## Results on transverse speed of sound, mean nearest-neighbour distance and minimum optical phonon frequency for crystals of space group R3m

Calculations with PET-MAD-S 1.6 in UPET have now been completed for 10 crystals of space group R3m, and the table presents the resulting transverse speed of sound, mean nearest-neighbour distance and minimum optical phonon frequency.

```
crystal	transverse speed of sound (km/s)	mean nearest-neighbour distance (Å)	min. optical phonon at Γ (cm⁻¹)
Ba2HF3	2.42	2.68	67.97
In5SbAs3P	2.11	2.63	29.68
VGe2Sb	1.85	2.58	79.59
Hf4SeS7	2.24	2.56	53.87
Mg5SeS4	2.91	2.46	44.81
Al4As3P	3.49	2.43	61.60
ZrHfSiN	3.19	2.38	119.64
Y2ScInN4	4.11	2.35	94.58
TiNbAlC	4.39	2.32	194.56
HfVCN	3.98	2.15	156.04
```

In general, the larger the mean nearest-neighbour distance, the lower the transverse speed of sound, with some exceptions. This does not hold for Ba2HF3 and VGe2Sb. The mean nearest-neighbour distance is 2.68 Å for Ba2HF3 and 2.58 Å for VGe2Sb, while the transverse speed of sound is 2.42 km/s and 1.85 km/s, so the transverse speed of sound of Ba2HF3 is higher. The transverse speed of sound ranges from 1.85 km/s for VGe2Sb to 4.39 km/s for TiNbAlC.